## Mean nearest-neighbour distance and band gap of crystals that contain magnesium

For 18 crystals that contain magnesium, the mean nearest-neighbour distance and band gap shown below come from calculations with r2SCAN+rVV10, run in the unnamed code.

```
crystal,mean nearest-neighbour distance (Å),band gap (eV)
MgO (wurtzite),1.97,4.2
MgCN2 (P6_3/mmc),1.46,4.1
Mg3Sc (Cu3Au type),3.18,0.0
Mg3SnO (Pm-3m),2.35,0.0
Mg3Al (Cu3Au type),3.08,0.0
MgZnAl2Ga2O8 (Imm2),1.93,4.3
MgAl2Se4 (R-3m),2.39,1.7
BaMg4Si3 (P4/mmm),2.77,0.0
Mg4Bi2O (I4/mmm),2.41,0.3
MgMn2O8 (P-3m1),1.63,1.7
LiMg2P2 (I4/mmm),2.69,0.0
MgNiO3 (R-3),1.88,1.6
Mg3SeO6 (R-3),1.86,3.4
Mg2ZnHgO4 (Amm2),1.98,1.0
MgNb2S4 (Pnnm),2.48,0.6
MgO (P4/nmm),1.98,2.2
MgZn3O4 (P3m1),1.96,1.6
MgS (wurtzite),2.44,4.1
```

By and large, the larger the band gap, the smaller the mean nearest-neighbour distance. MgS and MgNiO3 go against this tendency. MgS has the larger band gap (4.1 eV against 1.6 eV), yet its mean nearest-neighbour distance is larger than that of MgNiO3: 2.44 Å compared with 1.88 Å. MgO (wurtzite) and MgMn2O8 break the pattern too: MgO (wurtzite) has the larger band gap of the two (4.2 eV against 1.7 eV), yet its mean nearest-neighbour distance of 1.97 Å is larger than the 1.63 Å of MgMn2O8.